Calculated effective electron mass and band gap of crystals of three elements

For 11 crystals of three elements we have calculated the effective electron mass and band gap with BLYP, using SIESTA, and the results are collected in the following table. The geometry of each crystal comes from an earlier relaxation with PBEsol, which is a different method from the one used here. Unlike the other columns, the mean atomic mass is not calculated but follows from the formula alone.

| crystal | electron mass (mₑ) | mean atomic mass (u) | band gap (eV) |
|---|---|---|---|
| Ge3Sn3N8 (Pm) | 0.17 | 49.0 | 0.81 |
| HfGeO4 (P-4m2) | 0.25 | 52.5 | 1.04 |
| Si4PbC5 (I-4m2) | 0.35 | 38.0 | 1.10 |
| Hf3Sn3N8 (R3) | 0.29 | 71.7 | 1.25 |
| Hf3Ge3N8 (R3) | 0.34 | 61.8 | 1.30 |
| Sc2Cl3F3 (P-6m2) | 1.54 | 31.7 | 2.08 |
| Hf3Si3N8 (R3) | 1.04 | 52.3 | 2.85 |
| Hf3SiO8 (Pmm2) | 0.55 | 57.6 | 2.87 |
| Al3InO6 (Cm) | 0.34 | 29.2 | 3.43 |
| Y2Cl3F3 (P-6m2) | 1.00 | 42.6 | 4.14 |
| Lu2Cl3F3 (P-6m2) | 1.01 | 64.2 | 4.25 |

The band gap tends to follow the effective electron mass. Crystals whose effective electron mass is larger mostly show a larger band gap, though not in every case. The tendency does not hold for Sc2Cl3F3 and Al3InO6. Here the crystal with the larger effective electron mass, Sc2Cl3F3 (1.54 mₑ against 0.34 mₑ), has the smaller band gap: 2.08 eV against 3.43 eV. Along the series Hf3Si3N8 1.04 mₑ, Hf3Ge3N8 0.34 mₑ, Hf3Sn3N8 0.29 mₑ, in which a single element moves down its group, the effective electron mass goes down with every step.

With BLYP, calculated band gaps tend to come out smaller than the measured values.